Calculated volume per atom and elastic constant C33 are tabulated for 10 crystals of space group R3m that contain phosphorus. Calculations were done with MACE-MPA-0 in MACE. Mean atomic masses are taken from the formulas, not from the calculations.

```
crystal      volume per atom (Å³)  mean atomic mass (u)  C33 (GPa)
B5As2P3                    12.561                 29.68      344.2
Al2AsP                     21.932                 39.96      162.3
AlGa7P6N2                  18.333                 45.56      173.8
Al5Sb2P3                   23.904                 47.14      135.4
AlInP2                     23.552                 50.94      155.7
Al8Sb4AsP3                 25.110                 54.42      122.0
BSbAsP                     20.421                 59.62       81.5
Al2In3As2P3                25.188                 64.12      125.1
Al2In5As5P2                26.881                 76.04      111.9
InTlP2                     27.272                 95.29      101.4
```

Of all entries, B5As2P3 has the highest elastic constant C33 (344.2 GPa) and BSbAsP the lowest (81.5 GPa). A tendency is seen: as the mean atomic mass rises, the elastic constant C33 mostly falls. The trend is not followed by Al2In5As5P2 and BSbAsP. The mean atomic mass of Al2In5As5P2 is higher (76.04 u, against 59.62 u for BSbAsP), while the elastic constant C33 of Al2In5As5P2, at 111.9 GPa, is higher than the 81.5 GPa of BSbAsP.